What follows are the calculated outward shift of the neighbours and defect formation energy of 18 point defects in crystals that contain carbon. The method was PBEsol, and the program was VASP 6.6.1.

```
crystal	crystal structure	defect	mean outward shift of neighbours (Å)	defect formation energy (eV)
Hf2CN	R-3m	N-on-C antisite, cell of 28 atoms	0.013	-1.88
TaSiC2	P3m1	Si-on-C antisite (site 5 of 6), cell of 36 atoms	0.354	1.99
Si4SnC5	R3m	Sn vacancy, cell of 39 atoms	-0.037	4.25
TiTaCN	R3m	Ti vacancy, cell of 27 atoms	0.064	4.31
HfNb2CN2	P-3m1	Nb vacancy, cell of 23 atoms	0.025	2.62
Si3Sn2C	P3m1	C-on-Si antisite (next to 1 C), cell of 24 atoms	-0.337	2.05
Hf2Ti2CN3	P4/mmm	Hf-on-Ti antisite, cell of 32 atoms	0.029	-0.18
Hf5CN4	R-3m	Hf vacancy (site 1 of 3), cell of 29 atoms	0.099	3.00
Ta3CN2	Pmm2	C-on-N antisite (site 3 of 3), cell of 24 atoms	0.001	2.52
Al8BC5	R-3m	C-on-Al antisite (site 3 of 4), cell of 42 atoms	-0.247	2.94
MgPbSeC	R3m	C-on-Se antisite, cell of 28 atoms	-0.410	3.62
TiSiC2	P6_3mc	C-on-Si antisite, cell of 32 atoms	-0.206	4.69
Hf2Ti4C3N3	Cm	Hf vacancy (next to 2 C and 4 N), cell of 35 atoms	0.062	5.48
Hf2Mo2C3	R3m	Hf vacancy (3-fold site), cell of 27 atoms	-0.068	4.25
Zr4CN3	Pm-3m	Zr vacancy (next to 2 C and 4 N), cell of 31 atoms	0.076	5.14
Ti8C5	R-3m	C vacancy (site 3 of 3), cell of 25 atoms	0.058	2.05
Hf4CN3	R-3m	Hf vacancy (next to 3 C and 3 N), cell of 31 atoms	0.086	5.34
Ge2Sn5C3	P3m1	Sn vacancy (site 5 of 5), cell of 29 atoms	-0.139	-0.48
```

The Hf vacancy in Hf2Ti4C3N3 has the highest defect formation energy in the table. The lowest belongs to the N-on-C antisite in Hf2CN. Sorting the crystals by outward shift of the neighbours does not sort them by defect formation energy in any recognisable way.